### Volume per atom and band gap of crystals that contain beryllium

We calculated the volume per atom and band gap of 11 crystals that contain beryllium with PBEsol in GPAW 26.7.0. The results are collected in the table below.

```
crystal               volume per atom (Å³)  band gap (eV)
BePbS2 (R-3m)                         18.1           0.00
Be2Si (antifluorite)                  12.2           0.00
Be2Os (P6_3/mmc)                       9.5           0.00
BeFeCoSi (F-43m)                       9.5           0.00
BeSiN2 (P-6m2)                         9.5           0.00
TiBe (CsCl type)                      12.3           0.00
BeGeP2 (P3m1)                         17.4           0.00
Ca2BeN2 (I4/mmm)                      14.3           0.99
BeHgS2 (P-4m2)                        19.2           1.12
MgBeCd2Se4 (Pmm2)                     24.4           1.40
ZnBeTe2 (P-4m2)                       24.8           1.63
```

The 3 crystals that contain silicon have a mean volume per atom of 10.4 Å³. The mean for the other crystals is 17.5 Å³. Crystals with a larger volume per atom mostly have a larger band gap as well. This is a tendency, not a strict rule. Compare BePbS2 and Ca2BeN2. BePbS2 has the larger volume per atom, 18.1 Å³ against 14.3 Å³. Its band gap, however, is smaller: 0.00 eV against 0.99 eV.

Measured band gaps are usually larger than those calculated with PBEsol.